**Young's modulus and birefringence for a set of crystals that contain sodium**

The table below lists the Young's modulus and birefringence of 16 crystals that contain sodium. All values were calculated with PBEsol in the unnamed code.

```
crystal,Young's modulus (GPa),"birefringence, extraordinary less ordinary index"
NaTaO3 (R3c),174.3,0.007
NaZr2BiO6 (R3),156.9,-0.104
NaMgF3 (cubic perovskite),111.2,0.000
K2Na3F5 (I4/mmm),55.8,-0.012
NaH (rock salt),47.5,0.000
K3NaSe2O8 (P-3m1),44.4,0.020
NaCdAgSiS4 (I-4),41.1,-0.017
NaAlS2 (I-42d),31.9,0.000
NaLi3I4 (Pm-3m),31.9,0.000
Na2AlGaS4 (I-4),31.0,-0.001
Na2GaInS4 (I-4),28.4,0.015
BaNa2SiS4 (I-42m),27.6,0.067
NaGaSnS4 (I-4),25.8,-0.004
K2Na3I5 (I4/mmm),18.9,-0.005
Na3TaSe3S (R3m),8.8,-0.020
Na3VTe4 (P-43m),4.0,0.000
```

If you sort the entries by birefringence, the Young's modulus does not follow any clear pattern. The highest birefringence in the table belongs to BaNa2SiS4, at 0.067. At the other end, NaZr2BiO6 has the lowest birefringence, at -0.104.